# Computed shear modulus and density of crystals of space group Pm

For 17 crystals of space group Pm, the shear modulus and density were calculated with MACE-MPA-0+D3(BJ) using MACE, and the results are collected in the table.

| crystal | shear modulus (GPa) | density (g/cm³) |
|---|---|---|
| Ga3SbAs2 | 29.4 | 5.4 |
| Mg2ZnCdO4 | 32.1 | 4.6 |
| Al2Ga2Sb3P | 29.1 | 4.6 |
| MgZn2CdS4 | 23.0 | 3.8 |
| Bi5Sb3Se12 | 13.8 | 7.1 |
| ScAl2InN4 | 68.2 | 4.5 |
| Si2GeSnO8 | 144.8 | 5.5 |
| Mg2Zn4GaIn3O12 | 36.4 | 5.5 |
| Al3SbAs2 | 30.4 | 4.0 |
| MgZn2CdO4 | 31.2 | 5.3 |
| HfPtSe2S2 | 17.9 | 7.6 |
| HfZnAl2N4 | 79.6 | 6.2 |
| Zn5Hg3O8 | 23.3 | 7.8 |
| MgGa2In2CdO8 | 45.4 | 6.0 |
| MgSn5O6 | 20.1 | 5.5 |
| Bi2Sb6Te6Se5S | 16.9 | 6.6 |
| Al3GaIn4Se4S4 | 18.2 | 4.3 |

Comparing the shear modulus with the density gave no clear pattern for the crystals in the table. MgZn2CdS4 and Zn5Hg3O8 had nearly the same shear modulus (23.0 GPa and 23.3 GPa) but a clearly different density: 3.8 g/cm³ against 7.8 g/cm³. Among the crystals in the table, 5 contain aluminium. Their mean density came to 4.7 g/cm³, while the remaining crystals averaged 5.9 g/cm³. Whether all of these crystals can be made was not settled by these calculations. Some of them exist only on paper.